Let me start with what is in the table: 13 films with (100) faces and their surface energy, electron affinity and ionisation energy, each value from an unnamed-code calculation with r2SCAN.

```
crystal,crystal structure,film,surface energy (J/m²),electron affinity (eV),ionisation energy (eV)
SrO2(100),Cmcm,7.7 Å,0.444,1.36,4.3
ZrO2(100),P4_2/nmc,9.0 Å,1.626,1.85,5.3
CaZnBiF(100),P4/nmm,8.4 Å,0.455,2.44,2.8
Sc2O3(100),C2/m,22.5 Å,1.186,2.52,6.8
LaHS(100),P4/nmm,16.3 Å,1.032,3.01,3.9
ZnP2(100),Pna2_1,4.6 Å,0.610,3.43,5.2
AlGa2As3(100),Imm2,8.0 Å,0.757,3.99,5.4
Cd3SeS2(100),Imm2,10.4 Å,0.427,4.24,6.1
Cd6TeS5(100),C2,18.9 Å,0.449,4.38,5.9
AlIn2BN4(100),I-4,11.4 Å,2.507,4.81,5.2
Mg2ZnCdSe4(100),I-42m,14.8 Å,1.138,5.34,6.2
HgSO4(100),Pmn2_1,13.1 Å,0.391,5.90,7.8
PbO2(100),Pbcn,7.6 Å,1.275,7.30,8.0
```

Nothing in the table has a surface energy above that of AlIn2BN4(100), 2.507 J/m², or below that of HgSO4(100), 0.391 J/m². There is no obvious connection in this table between the surface energy of a crystal and its electron affinity. Split the table into the 4 crystals that contain sulfur and the others, and the mean surface energy is 0.575 J/m² for the first group and 1.111 J/m² for the second. Similar surface energy doesn't mean similar electron affinity, as SrO2(100) (0.444 J/m²) and Cd6TeS5(100) (0.449 J/m²) show with an electron affinity of 1.36 eV and 4.38 eV respectively.